Table of crystals of space group P-6m2 that contain selenium with band gaps

We calculated the band gaps of 11 crystals of space group P-6m2 that contain selenium. The method was PBE. The calculations ran in ABINIT. The crystal structures were relaxed beforehand with PBE+D3(BJ). Note the difference between the columns. The mean atomic mass follows from the formula, not from the calculations.

\begin{tabular}{lrr}
\hline
crystal & mean atomic mass (u) & band gap (eV) \\
\hline
WMoSe2S2 & 83.6 & 0.58 \\
TaWSe2S2 & 97.8 & 0.00 \\
MoTeSe & 100.8 & 0.59 \\
WTeSe & 130.1 & 0.71 \\
WMoTe2Se2 & 115.5 & 0.52 \\
WMoSe4 & 99.3 & 0.78 \\
Nb2SeS3 & 60.2 & 0.00 \\
GaSe & 74.3 & 0.79 \\
NbW2MoSe8 & 99.0 & 0.00 \\
ZrTeSe & 99.3 & 0.00 \\
ReMoSe4 & 99.7 & 0.00 \\
\hline
\end{tabular}

For these crystals, knowing the band gap does not help to guess the mean atomic mass.